## Calculated Drude plasma energy and density of states near the Fermi level of crystals that contain titanium

This table gives calculated values, not measured ones: the Drude plasma energy and density of states near the Fermi level of 9 crystals that contain titanium, obtained with r2SCAN in the unnamed code.

```
crystal   structure  Drude plasma energy (eV)  DOS within 0.2 eV of the Fermi level (states/eV per atom)
TiNb      CsCl type                     7.638                                                      1.952
TiTaRhRu       P4mm                     5.233                                                      0.774
Ti2S       P6_3/mmc                     1.956                                                      0.691
LiTi2        I4/mmm                     3.433                                                      0.654
TiAl2Ir       I-4m2                     4.441                                                      0.421
TiSi2          Fddd                     5.335                                                      0.342
TiSiGe         Fdd2                     5.151                                                      0.342
ZrHfTiN3       I4mm                     6.807                                                      0.334
HfTiNbN3       I4mm                     7.102                                                      0.316
```

TiNb has the highest Drude plasma energy in the table, at 7.638 eV, and Ti2S the lowest, at 1.956 eV. We find no clear link between the Drude plasma energy and the density of states near the Fermi level in this set.